### Crystals that contain tantalum and their Debye temperature, longitudinal speed of sound, maximum zone-centre phonon frequency without LO shift and density

Here we look at 11 crystals that contain tantalum. For each one, PBE calculations in VASP gave the Debye temperature, longitudinal speed of sound, maximum zone-centre phonon frequency without LO shift and density shown in the table.

| crystal | elastic Debye temperature (K) | longitudinal speed of sound (km/s) | max. phonon at Γ, no LO shift (cm⁻¹) | density (g/cm³) |
|---|---|---|---|---|
| Li2TaAsO6 (P4/m) | 668 | 7.39 | 851.9 | 5.8 |
| Li2TaCo3O8 (R-3m) | 505 | 6.08 | 689.5 | 6.0 |
| Li2TaSbO6 (R-3) | 602 | 6.73 | 823.1 | 6.3 |
| K2TaBiO6 (Fm-3m) | 515 | 6.24 | 785.4 | 6.7 |
| TaAg2SbO6 (R-3) | 449 | 5.83 | 819.4 | 8.3 |
| TaNb3Sb4 (Pmm2) | 304 | 4.75 | 228.6 | 9.2 |
| TaWMo2P4 (Pmm2) | 506 | 6.49 | 430.5 | 9.5 |
| TiTaC2 (P4/mmm) | 703 | 7.71 | 618.7 | 9.8 |
| Ta2Nb3N5 (P-6m2) | 679 | 7.61 | 599.4 | 10.8 |
| Ta2Nb3N5 (C2) | 677 | 7.60 | 558.2 | 10.8 |
| TaNbN2 (Imm2) | 681 | 7.52 | 578.1 | 11.5 |

Where the Debye temperature is higher, the longitudinal speed of sound is usually higher too. Not every pair follows this. For K2TaBiO6 and TaWMo2P4 the Debye temperature is 515 K and 506 K, and the longitudinal speed of sound is 6.24 km/s and 6.49 km/s, so K2TaBiO6 has the higher Debye temperature but the lower longitudinal speed of sound. Mean longitudinal speed of sound: 5.77 km/s for the 3 crystals that contain antimony, 7.08 km/s for all others.

Some of these crystals exist only on paper, and calculations like these do not show which of them can be made.